## Results: elastic constant C33, elastic constant C12, Poisson's ratio and mean nearest-neighbour distance of crystals that contain nitrogen

Below are the elastic constant C33, elastic constant C12, Poisson's ratio and mean nearest-neighbour distance of 14 crystals that contain nitrogen. Every value was computed with r2SCAN using the unnamed plane-wave code. Bear in mind that such calculations cannot tell us whether each of these crystals can be made, and some exist only on paper.

```
crystal	C33 (GPa)	C12 (GPa)	Poisson's ratio	mean nearest-neighbour distance (Å)
MgSiN2 (P3m1)	336.5	111.66	0.27	1.778
Ga2InN3 (P6_3mc)	350.5	113.72	0.29	1.971
Ti2N (rutile)	465.0	214.41	0.26	2.072
Ga3AlN4 (R-3m)	594.3	132.92	0.22	2.079
TiNbN2 (P-3m1)	660.7	192.18	0.27	2.154
Ta3VN4 (P-6m2)	872.8	197.42	0.21	2.177
NbMo2CN2 (P-6m2)	839.9	185.29	0.22	2.192
HfNb2CN2 (P-3m1)	464.4	134.72	0.25	2.208
TaN (NiAs type)	688.8	240.65	0.23	2.209
ZrHf2TaN4 (I-4m2)	636.1	121.31	0.27	2.239
Zr2MoC2N (P3m1)	463.9	147.09	0.24	2.247
Zr2TaC2N (P-3m1)	495.1	132.80	0.22	2.280
AlIn3P3N (P3m1)	165.2	58.53	0.30	2.347
ThNCl (P4/nmm)	101.6	61.52	0.28	2.636
```

Of all the entries, AlIn3P3N comes out with the highest Poisson's ratio (0.30) and Ta3VN4 with the lowest Poisson's ratio (0.21). Crystals with a higher elastic constant C33 mostly show a lower Poisson's ratio, with some exceptions. One exception is TiNbN2 against Zr2MoC2N: TiNbN2 has the higher elastic constant C33 (660.7 GPa against 463.9 GPa), yet its Poisson's ratio is higher, at 0.27 compared with 0.24. Another counter-example: although ZrHf2TaN4 has a higher elastic constant C33 than HfNb2CN2 (636.1 GPa and 464.4 GPa respectively), its Poisson's ratio is higher, at 0.27 compared with 0.25. The 4 crystals that contain carbon have a mean Poisson's ratio of 0.23, compared with 0.26 for the rest.